The table below lists the maximum atomic spin moment and outward shift of the neighbours of 12 point defects in crystals that contain oxygen, calculated with PBEsol in VASP 6.6.1.

```
crystal    crystal structure                                               defect  max. spin moment of an atom (μB)  mean outward shift of neighbours (Å)
LuTaO4                  P2/c                         Lu vacancy, cell of 23 atoms                               0.1                                  0.26
Y2TaNbO8                  P2            Y vacancy (site 2 of 2), cell of 23 atoms                               0.1                                  0.25
MgAl4CuO8              F-43m  O vacancy (next to 3 Al and 1 Mg), cell of 27 atoms                               0.2                                  0.18
MgZn2O3                 Pmm2           Zn vacancy (site 1 of 3), cell of 23 atoms                               0.3                                  0.22
Zn3AlInO6                R3m           Zn vacancy (site 2 of 3), cell of 32 atoms                               0.4                                  0.25
SrTiO3                   R3m                         Ti vacancy, cell of 34 atoms                               0.4                                  0.11
YScO3                    R3c                          Y vacancy, cell of 29 atoms                               0.5                                  0.33
ZrHfO4                 P-4m2                         Zr vacancy, cell of 47 atoms                               0.5                                  0.08
MgZnSiO4                Imma                         Si vacancy, cell of 27 atoms                               0.6                                  0.34
Hf3GeO8                P-4m2           Hf vacancy (site 1 of 2), cell of 23 atoms                               0.7                                 −0.10
NiP2O6                 P-31m                          O vacancy, cell of 26 atoms                               1.6                                 −0.05
Li2AlFeO4             Pmn2_1            O vacancy (site 1 of 3), cell of 31 atoms                               3.8                                  0.49
```

Averaged over the 3 crystals that contain aluminium, the maximum atomic spin moment is 1.5 μB, compared with 0.5 μB for the remaining crystals. Knowing the maximum atomic spin moment of a crystal in this table says little about its outward shift of the neighbours.